This table collects ionisation energy and mean nearest-neighbour distance for 8 films that contain indium, each calculated with PBE in GPAW 26.7.0.

| crystal | crystal structure | film | ionisation energy (eV) | mean nearest-neighbour distance (Å) |
|---|---|---|---|---|
| GaInS3(11-20) | R3c | 6.4 Å | 6.3 | 2.355 |
| InP(11-20) | wurtzite | 6.3 Å | 5.5 | 2.547 |
| GaInSbAs(11-20) | P3m1 | 4.4 Å | 5.2 | 2.540 |
| InN(10-10) | wurtzite | 12.4 Å | 5.2 | 2.129 |
| Al2Ga2InAs5(010) | Cm | 8.2 Å | 5.1 | 2.488 |
| Ga2InBiAs2(11-20) | P3m1 | 4.3 Å | 5.0 | 2.547 |
| Al2Ga2InSb5(100) | Imm2 | 4.5 Å | 5.0 | 2.661 |
| YScInN3(110) | I4mm | 4.7 Å | 3.6 | 2.223 |

In this table, ionisation energy and mean nearest-neighbour distance show no clear relation. The highest ionisation energy in the table belongs to GaInS3(11-20), at 6.3 eV, and the lowest to YScInN3(110), at 3.6 eV.